# Lattice parameter c and mean nearest-neighbour distance of crystals of space group R-3c that contain carbon

Computed with r2SCAN (VASP): lattice parameter c and mean nearest-neighbour distance for 15 crystals of space group R-3c that contain carbon.

| crystal | c (Å) | mean nearest-neighbour distance (Å) |
|---|---|---|
| CdSe3C | 20.22 | 2.0461 |
| ZnSe3C | 19.07 | 2.0125 |
| SrCO3 | 18.39 | 1.5382 |
| ZnCS3 | 18.06 | 1.8678 |
| CaCO3 | 16.94 | 1.5048 |
| Zr3C2 | 16.24 | 2.3202 |
| MnCO3 | 15.51 | 1.4701 |
| FeCO3 | 15.09 | 1.4592 |
| ZnCO3 | 14.95 | 1.4538 |
| MgCO3 | 14.89 | 1.4503 |
| CoCO3 | 14.76 | 1.4520 |
| NiCO3 | 14.61 | 1.4444 |
| Pd3C | 14.21 | 2.0636 |
| Fe3C | 13.10 | 1.9331 |
| Co3C | 12.72 | 1.8800 |

At 2.3202 Å, the mean nearest-neighbour distance of Zr3C2 is the largest here. The mean nearest-neighbour distance of NiCO3, 1.4444 Å, is the smallest. Here the mean nearest-neighbour distance and the lattice parameter c look unrelated.